Crystals of space group Pmm2, calculated formation energy, density and band gap

VASP calculations with PBE+D3(BJ) gave the formation energy, density and band gap of the 10 crystals of space group Pmm2 tabulated below. Unlike the other columns, the mean atomic mass comes from the formula alone. Calculations with PBE+D3(BJ) usually give smaller band gaps than measurements do.

```json
[
  {"crystal": "NbWMo2Se8", "formation energy (eV/atom)": -0.686, "density (g/cm³)": 7.600, "band gap (eV)": 0.0, "mean atomic mass (u)": 92},
  {"crystal": "AgAuICl", "formation energy (eV/atom)": -0.194, "density (g/cm³)": 7.590, "band gap (eV)": 0.2, "mean atomic mass (u)": 117},
  {"crystal": "ScAuSeS", "formation energy (eV/atom)": -1.025, "density (g/cm³)": 7.388, "band gap (eV)": 0.6, "mean atomic mass (u)": 88},
  {"crystal": "HfSiGe2O8", "formation energy (eV/atom)": -2.151, "density (g/cm³)": 6.081, "band gap (eV)": 2.5, "mean atomic mass (u)": 40},
  {"crystal": "TaReSn2S8", "formation energy (eV/atom)": -0.467, "density (g/cm³)": 5.840, "band gap (eV)": 0.0, "mean atomic mass (u)": 72},
  {"crystal": "TaMo3S8", "formation energy (eV/atom)": -1.039, "density (g/cm³)": 5.714, "band gap (eV)": 0.0, "mean atomic mass (u)": 60},
  {"crystal": "ZrGe2SnSe8", "formation energy (eV/atom)": -0.365, "density (g/cm³)": 5.697, "band gap (eV)": 0.0, "mean atomic mass (u)": 82},
  {"crystal": "HfTiN2Cl2", "formation energy (eV/atom)": -1.762, "density (g/cm³)": 5.046, "band gap (eV)": 1.0, "mean atomic mass (u)": 54},
  {"crystal": "K2InTlSe2O2", "formation energy (eV/atom)": -0.910, "density (g/cm³)": 4.574, "band gap (eV)": 0.0, "mean atomic mass (u)": 73},
  {"crystal": "CdGeCl2O2", "formation energy (eV/atom)": -1.149, "density (g/cm³)": 4.548, "band gap (eV)": 0.8, "mean atomic mass (u)": 48}
]
```

Crystals with a larger band gap mostly have a lower formation energy. The tendency fails for AgAuICl compared with NbWMo2Se8: band gap 0.2 eV against 0.0 eV, yet formation energy −0.194 eV/atom against −0.686 eV/atom, so its formation energy is higher despite its larger band gap. The 3 crystals that contain germanium have a mean band gap of 1.1 eV, the others one of 0.3 eV.